Crystals of space group P-6: density and volume per atom

The density and volume per atom shown here were calculated for 8 crystals of space group P-6 with VASP at the PBE level.

| crystal | density (g/cm³) | volume per atom (Å³) |
|---|---|---|
| Y3Al3NiPd2 | 5.85 | 19.5 |
| TiWO2 | 9.85 | 11.1 |
| TiTa2N3 | 11.14 | 11.2 |
| ZrCrO2 | 6.24 | 11.7 |
| Ba2ZnS3 | 3.32 | 36.4 |
| Sc3CuTeSeS3 | 2.95 | 31.4 |
| Ca3Ag3SbP2 | 5.29 | 21.9 |
| Si3Pb3N8 | 6.84 | 14.2 |

Volume per atom and density mostly change in opposite directions, with larger volumes per atom going along with lower densities. The trend does not always hold. TiTa2N3 has a larger volume per atom than TiWO2 (11.2 Å³ against 11.1 Å³), yet its density is higher: 11.14 g/cm³ compared with 9.85 g/cm³. Mean atomic mass explains why TiTa2N3 is denser than TiWO2 despite its larger volume per atom: 75 u for TiTa2N3 against 66 u for TiWO2. Density equals mean atomic mass over volume per atom, so the mass difference decides the comparison. The volume per atom ranges from 11.1 Å³ for TiWO2 to 36.4 Å³ for Ba2ZnS3.

Not every crystal here is known to exist outside calculations, and this kind of calculation does not show which ones can be made.